### Densities of states near the Fermi level of crystals that contain yttrium

The densities of states near the Fermi level of 8 crystals that contain yttrium were computed at the r2SCAN+rVV10 level with VASP. The table below collects the results. Structural relaxation had been done earlier with PBE, and those structures were used as input. The mean atomic mass followed from the formula and was not part of the calculated results.

<table>
<tr><th>crystal</th><th>structure</th><th>DOS within 0.2 eV of the Fermi level (states/eV per atom)</th><th>mean atomic mass (u)</th></tr>
<tr><td>YBi</td><td>rock salt</td><td>0.119</td><td>149</td></tr>
<tr><td>YHfRu2</td><td>P4/mmm</td><td>0.388</td><td>117</td></tr>
<tr><td>YCd3</td><td>Fm-3m</td><td>0.306</td><td>107</td></tr>
<tr><td>YOs2ReSi2</td><td>Cmmm</td><td>0.659</td><td>119</td></tr>
<tr><td>YPd2Sb2</td><td>P4/nmm</td><td>0.503</td><td>109</td></tr>
<tr><td>YTiAl2O6</td><td>P4/mmm</td><td>0.248</td><td>29</td></tr>
<tr><td>YZn4Au</td><td>P6/mmm</td><td>0.356</td><td>91</td></tr>
<tr><td>YS</td><td>rock salt</td><td>0.445</td><td>60</td></tr>
</table>

At 0.659 states/eV per atom, YOs2ReSi2 showed the highest density of states near the Fermi level of the table. YBi showed the lowest density of states near the Fermi level, at 0.119 states/eV per atom. The mean atomic mass showed no clear dependence on density of states near the Fermi level across the table.